**Point defects in crystals that contain germanium: outward shift of the neighbours, maximum atomic spin moment and maximum shift of a host atom**

This table lists the outward shift of the neighbours, maximum atomic spin moment and maximum shift of a host atom of 10 point defects in crystals that contain germanium. The values were calculated with PBE in Quantum ESPRESSO 7.5.

```
crystal     crystal structure                                             defect  mean outward shift of neighbours (Å)  max. spin moment of an atom (μB)  max. shift of a host atom (Å)
Zr3Ge3N8                   R3                       Ge vacancy, cell of 27 atoms                                  0.50                              0.47                          0.950
Ge3N4                  P6_3/m                       Ge vacancy, cell of 27 atoms                                  0.02                              0.67                          0.368
MnGeO3                    R3c                       Mn vacancy, cell of 39 atoms                                  0.08                              3.94                          0.247
V6SiGe                   Pm-3                Si-on-Ge antisite, cell of 32 atoms                                 -0.03                              0.06                          0.031
La3CuGeSe7               P6_3  Ge-on-Se antisite (site 1 of 3), cell of 24 atoms                                 -0.02                              0.39                          0.118
Si3Ge3N8                 R-3m         Si vacancy (6-fold site), cell of 27 atoms                                  0.14                              0.37                          0.139
Mg2SiGeN4                  Pc          N vacancy (site 4 of 4), cell of 31 atoms                                 -0.04                              0.07                          0.136
Hf2TiGeO8                  Cm         Hf vacancy (site 1 of 2), cell of 35 atoms                                  0.21                              0.47                          0.671
ZrHfGe2O8                 I-4         Ge vacancy (site 1 of 2), cell of 23 atoms                                  0.19                              0.65                          0.198
Si2GeN4                    Pm         Ge vacancy (site 2 of 2), cell of 27 atoms                                  0.03                              0.61                          0.187
```

In most cases, a larger maximum shift of a host atom goes with a larger maximum atomic spin moment. Comparing the Ge vacancy in Zr3Ge3N8 and the Mn vacancy in MnGeO3 shows an exception. The maximum shift of a host atom is larger for the Ge vacancy in Zr3Ge3N8 (0.950 Å) than for the Mn vacancy in MnGeO3 (0.247 Å). The maximum atomic spin moment, however, is smaller for the Ge vacancy in Zr3Ge3N8 (0.47 μB) than for the Mn vacancy in MnGeO3 (3.94 μB). The maximum atomic spin moment ranges from 0.06 μB for the Si-on-Ge antisite in V6SiGe to 3.94 μB for the Mn vacancy in MnGeO3.